### Results for point defects in crystals that contain sulfur: maximum gap near the Fermi level and change in volume per atom

This table gives the maximum gap near the Fermi level and change in volume per atom of 11 point defects in crystals that contain sulfur as calculated with r2SCAN in GPAW.

```
crystal    crystal structure                      defect  max. gap near the Fermi level (eV)  change in volume (%)
HfS2                   I-42d                      25% Al                               1.747                −6.553
Ba3SeS2                P-6m2                    8.33% La                               2.270                −2.435
SnS2                   Fd-3m  Ti-doped, cell of 24 atoms                               0.943                −1.667
Pb2SeS                P4/nmm                       25% P                               0.237                −1.191
Cu2HgGeS4              I-42m  Au-doped, cell of 32 atoms                               0.358                −0.881
GeSnTeS                  R3m                     14.3% P                               0.291                −0.576
CdHgS2                   R3m  Se-doped, cell of 28 atoms                               0.531                 0.897
CdCu2SnS4              I-42m  Bi-doped, cell of 32 atoms                               0.467                 1.619
MgZn3S4                 P3m1                      25% As                               1.026                 2.801
Al3GaS6                   R3                     16.7% P                               1.302                 2.836
Zn2GaCuS4              I-42m                    12.5% Br                               1.054                 5.357
```

The maximum gap near the Fermi level and the change in volume per atom show no clear relation in this table. No crystal here exceeds Ba3SeS2 with 8.33% La in maximum gap near the Fermi level, which reaches 2.270 eV, and none falls below Pb2SeS with 25% P, which comes to 0.237 eV.